Included here are 9 films with (110) faces that contain oxygen, each with its minimum direct gap, ionisation energy and electron affinity. The calculations were carried out in VASP at the PBE level. The crystal structures had been relaxed beforehand with PBEsol, not with the method used for these calculations.

| crystal | crystal structure | film | minimum direct gap (eV) | ionisation energy (eV) | electron affinity (eV) |
|---|---|---|---|---|---|
| Sc2Si2O7(110) | C2/m | 15.2 Å | 4.2 | 7.20 | 3.08 |
| HfSiO4(110) | I4_1/amd | 4.6 Å | 4.0 | 7.83 | 3.80 |
| HfTiO4(110) | C2/m | 10.9 Å | 3.3 | 7.24 | 3.97 |
| TaBiO4(110) | I4_1/amd | 5.3 Å | 3.2 | 7.43 | 4.21 |
| MgZnO2(110) | – | 8 Å, Zn at the surface | 2.7 | 4.47 | 3.18 |
| MgV2O6(110) | C2/m | 9.8 Å | 2.5 | 7.41 | 4.93 |
| TiO2(110) | I4_1/amd | 6.7 Å | 2.2 | 6.50 | 4.33 |
| MgO(110) | – | 10 Å, Mg at the surface | 2.1 | 4.62 | 2.54 |
| NaAgO(110) | half-Heusler | 5.9 Å | 0.4 | 3.71 | 3.30 |

The values of minimum direct gap span from 0.4 eV (NaAgO(110)) up to 4.2 eV (Sc2Si2O7(110)). On the whole, minimum direct gap and ionisation energy rise together: where the minimum direct gap is larger, the ionisation energy tends to be higher as well. Sc2Si2O7(110) and TaBiO4(110) go against this tendency. The minimum direct gap of Sc2Si2O7(110) is larger (4.2 eV compared with 3.2 eV), but its ionisation energy, at 7.20 eV, is lower than the 7.43 eV of TaBiO4(110).